## Density, volume per atom, band gap and effective electron mass, crystals of space group P-6m2 that contain chlorine

The density, volume per atom, band gap and effective electron mass of 6 crystals of space group P-6m2 that contain chlorine were calculated with PBEsol, using GPAW, and are given in the table.

| crystal | density (g/cm³) | volume per atom (Å³) | band gap (eV) | electron mass (mₑ) |
|---|---|---|---|---|
| Cs4PCl | 4.262 | 38.83 | 0.30 | 0.25 |
| Tl3Br2Cl | 6.655 | 33.62 | 1.64 | 0.24 |
| CsSr2AsCl2 | 3.794 | 33.12 | 0.47 | 0.26 |
| K4PCl | 2.040 | 30.22 | 0.32 | 0.18 |
| Mg2PCl | 2.129 | 22.43 | 1.15 | 0.28 |
| KCdCClO3 | 3.638 | 16.10 | 1.47 | 0.34 |

A higher density generally goes with a larger volume per atom here, though not in every case. Compare KCdCClO3 and K4PCl. KCdCClO3 has a higher density (3.638 g/cm³ vs 2.040 g/cm³), but its volume per atom is smaller: 16.10 Å³ vs 30.22 Å³. Density follows from two numbers: mean atomic mass and volume per atom. Their ratio, in u per Å³, times 1.6605 is the density in g/cm³.